I calculated the change in volume per atom and distance to the site's neighbours of 10 aluminium-doped crystals with SevenNet-l3i5, using SevenNet, and the table lists the results.

| crystal | crystal structure | defect | change in volume (%) | mean distance to neighbours (Å) |
|---|---|---|---|---|
| CaCu2O3 | Pmmn | Al-doped, cell of 24 atoms | 2.1 | 1.8182 |
| CePd2Si2 | I4/mmm | Al-doped, −1.6% biaxial strain in the (001) plane, cell of 25 atoms | 0.6 | 2.5035 |
| VSiC2 | P3m1 | Al-doped, cell of 36 atoms | 0.6 | 1.9941 |
| Si3Ge3N8 | P31c | Al-doped, cell of 28 atoms | 0.5 | 1.8637 |
| ZnGa2O4 | spinel | Al-doped, cell of 28 atoms | 0.4 | 1.8525 |
| FeCoNi | I4mm | Al-doped, cell of 27 atoms | 0.2 | 2.5298 |
| PtSi | Pnma | Al-doped, cell of 32 atoms | 0.2 | 2.6670 |
| Li4GeS3O | Cmc2_1 | Al-doped, cell of 36 atoms | −0.2 | 1.7835 |
| Na2TiMoO6 | R3 | Al-doped, cell of 40 atoms | −2.0 | 1.9280 |
| ZnSb2O4 | P4_2/mbc | Al-doped, cell of 28 atoms | −4.3 | 1.9455 |

The distance to the site's neighbours does not follow the change in volume per atom in any clear way here. Of the crystals listed, Al-doped PtSi has the largest distance to the site's neighbours, 2.6670 Å, and Al-doped Li4GeS3O the smallest, 1.7835 Å. Among the crystals that contain oxygen, 5 in all, the distance to the site's neighbours averages 1.8655 Å. The remaining crystals average 2.3116 Å.